The table below gives the ionisation energy and band gap for 10 films with (110) faces. All values were obtained from r2SCAN+D4 calculations carried out in VASP. The geometries underlying these results were relaxed with r2SCAN in a preceding step.

```
crystal	crystal structure	film	ionisation energy (eV)	band gap (eV)
SiO2(110)	I-42d	10.6 Å	8.45	4.37
MgO(110)	rock salt	14.9 Å	4.83	2.72
ZnS(110)	zinc blende	11.4 Å	6.32	2.93
Ca2AuN(110)	Cmcm	3.4 Å	2.66	0.75
HgCdTe2(110)	Pmc2_1	11.9 Å	5.31	1.09
KCl(110)	CsCl type	15.9 Å	5.85	5.14
NaHS(110)	P2_1/m	8.7 Å	5.27	3.93
RbBr(110)	rock salt	7.4 Å	5.55	4.28
LaSO(110)	Cmce	10.7 Å	3.81	2.21
Li2SiO3(110)	Cmc2_1	13.7 Å	7.13	5.12
```

The ionisation energy and the band gap are positively correlated: where the ionisation energy is higher, the band gap is usually larger too. This trend is not without exceptions. SiO2(110) has a higher ionisation energy than KCl(110) (8.45 eV against 5.85 eV), yet its band gap is smaller (4.37 eV against 5.14 eV).

With an ionisation energy of 8.45 eV, SiO2(110) stands at the upper end of the range, while Ca2AuN(110), at 2.66 eV, marks the lower end. HgCdTe2(110) and NaHS(110) have nearly the same ionisation energy (5.31 eV and 5.27 eV) but clearly different values of the band gap (1.09 eV and 3.93 eV).